## Computed maximum zone-centre phonon frequency without LO shift, lattice parameter c, volume per atom and density of states near the Fermi level for crystals of space group I4mm that contain germanium

Using the unnamed code at the HSE06 level, I obtained the maximum zone-centre phonon frequency without LO shift, lattice parameter c, volume per atom and density of states near the Fermi level of 10 crystals of space group I4mm that contain germanium, as listed below.

\begin{tabular}{lrrrr}
\hline
crystal & max. phonon at Γ, no LO shift (cm⁻¹) & c (Å) & volume per atom (Å³) & DOS within 0.2 eV of the Fermi level (states/eV per atom) \\
\hline
SrRhGe3 & 240.49 & 10.1173 & 20.0 & 0.28 \\
ZrTi3Ge2 & 341.81 & 14.6170 & 17.1 & 0.75 \\
Ti3NbGe2 & 384.90 & 14.4211 & 16.1 & 0.58 \\
SrCuGe3 & 228.31 & 10.1186 & 20.2 & 0.19 \\
Ti3TaGe2 & 392.18 & 14.3967 & 16.0 & 0.55 \\
HfTi3Ge2 & 350.08 & 14.5510 & 16.9 & 0.72 \\
BaAl2AuGe & 283.74 & 11.2751 & 22.3 & 0.27 \\
BaAuSi2Ge & 308.80 & 10.2471 & 21.3 & 0.18 \\
SrAuGe3 & 221.68 & 10.3366 & 21.7 & 0.19 \\
SrNiGe3 & 234.33 & 10.0592 & 18.9 & 0.27 \\
\hline
\end{tabular}

In this table ZrTi3Ge2 has the largest lattice parameter c, 14.6170 Å, and SrNiGe3 the smallest, 10.0592 Å. In most cases, the crystal with the higher density of states near the Fermi level also has the larger lattice parameter c. The tendency does not hold for SrRhGe3 and SrAuGe3: although the density of states near the Fermi level of SrRhGe3 (0.28 states/eV per atom) is higher than that of SrAuGe3 (0.19 states/eV per atom), the lattice parameter c of SrRhGe3 (10.1173 Å) is smaller than that of SrAuGe3 (10.3366 Å). Of the crystals in the table, 4 contain titanium. Their mean lattice parameter c is 14.4964 Å, against 10.3590 Å for the remaining ones.